Computed outward shift of the neighbours, maximum atomic spin moment and maximum shift of a host atom of point defects in crystals that contain tungsten

Here we have 11 point defects in crystals that contain tungsten, and the table gives their outward shift of the neighbours, maximum atomic spin moment and maximum shift of a host atom as we calculate them with rev-vdW-DF2 in VASP.

| crystal | crystal structure | defect | mean outward shift of neighbours (Å) | max. spin moment of an atom (μB) | max. shift of a host atom (Å) |
|---|---|---|---|---|---|
| WMo3Te8 | P-6m2 | Te vacancy (site 3 of 4), cell of 35 atoms | 0.482 | 0.58 | 1.76 |
| NbReW2S8 | Pmm2 | Re-on-S antisite (site 3 of 4), cell of 24 atoms | 0.045 | 0.69 | 0.20 |
| W3MoTeSe7 | P3m1 | Mo-on-Se antisite (site 5 of 7), cell of 36 atoms | −0.161 | 1.36 | 0.16 |
| W2SeS3 | P3m1 | W-on-S antisite (site 1 of 3), cell of 24 atoms | −0.090 | 1.27 | 0.10 |
| W3MoSe3S5 | Pm | Mo-on-Se antisite (next to 1 Mo and 2 W), cell of 24 atoms | −0.077 | 1.57 | 0.10 |
| WMo3Te7S | P3m1 | Mo vacancy (site 3 of 3), cell of 35 atoms | −0.082 | 0.00 | 0.10 |
| W3MoSe8 | Pmm2 | Mo-on-Se antisite (site 1 of 4), cell of 24 atoms | −0.093 | 1.45 | 0.10 |
| WS2 | P6_3/mmc | W-on-S antisite, cell of 24 atoms | −0.074 | 1.29 | 0.09 |
| WMo2Se2S4 | P3m1 | Mo-on-Se antisite (next to 3 Mo), cell of 36 atoms | −0.062 | 1.61 | 0.08 |
| WMoSe2S2 | P-6m2 | Mo-on-S antisite, cell of 24 atoms | −0.073 | 1.60 | 0.08 |
| WMoSe3S | P3m1 | Mo-on-S antisite, cell of 24 atoms | −0.056 | 1.57 | 0.08 |

The maximum atomic spin moment runs from 0.00 μB for the Mo vacancy in WMo3Te7S up to 1.61 μB for the Mo-on-Se antisite in WMo2Se2S4. If we compare any two crystals, the one with the larger maximum shift of a host atom most often has the smaller maximum atomic spin moment. Compare the Mo-on-Se antisite in W3MoTeSe7 with the Mo vacancy in WMo3Te7S. With 0.16 Å against 0.10 Å, the Mo-on-Se antisite in W3MoTeSe7 has the larger maximum shift of a host atom, yet its maximum atomic spin moment of 1.36 μB comes out larger than the 0.00 μB we find for the Mo vacancy in WMo3Te7S.